## Table of mean nearest-neighbour distance, effective electron mass and minimum direct gap for crystals that contain chlorine

Calculations with PBE in VASP gave the mean nearest-neighbour distance, effective electron mass and minimum direct gap shown here. The table contains 12 crystals that contain chlorine.

| crystal | structure | mean nearest-neighbour distance (Å) | electron mass (mₑ) | minimum direct gap (eV) |
|---|---|---|---|---|
| Ba3CaCl8 | Pm-3m | 3.0494 | 0.592 | 4.75 |
| CsNaCl2 | Cmcm | 2.9528 | 0.417 | 4.67 |
| Sr2SCl2 | Ibam | 2.8841 | 0.460 | 3.19 |
| Na3ICl2 | P-3m1 | 2.9494 | 0.370 | 2.96 |
| K3BiSbCl9 | P3m1 | 2.7894 | 0.941 | 2.84 |
| ScAg3Cl4F2 | I4/mmm | 2.3438 | 0.579 | 2.76 |
| Ag4Br3Cl | Pm-3m | 2.8928 | 0.212 | 2.59 |
| Cs3SbAsCl9 | P3m1 | 2.8011 | 0.734 | 2.53 |
| CsGeCl3 | R3m | 2.7031 | 0.403 | 2.08 |
| Li2CuBr2Cl | P3m1 | 2.5473 | 0.336 | 1.80 |
| Cd4CCl4 | I4/mmm | 2.6098 | 0.116 | 0.83 |
| Cu2BrCl | P3m1 | 2.3836 | 0.176 | 0.45 |

As a rule, a larger minimum direct gap comes with a larger mean nearest-neighbour distance. The trend is clear but not strict. ScAg3Cl4F2 and CsGeCl3 form an exception. The minimum direct gap of ScAg3Cl4F2 is 2.76 eV, against 2.08 eV for CsGeCl3. The mean nearest-neighbour distance of ScAg3Cl4F2 is 2.3438 Å, which is smaller than the 2.7031 Å of CsGeCl3. Likewise, K3BiSbCl9 runs against the tendency when compared with Ag4Br3Cl. Its minimum direct gap of 2.84 eV is larger than the 2.59 eV of Ag4Br3Cl. Its mean nearest-neighbour distance of 2.7894 Å is smaller than the 2.8928 Å of Ag4Br3Cl. Some crystals in this list exist only on paper. The calculations do not show whether they can be made.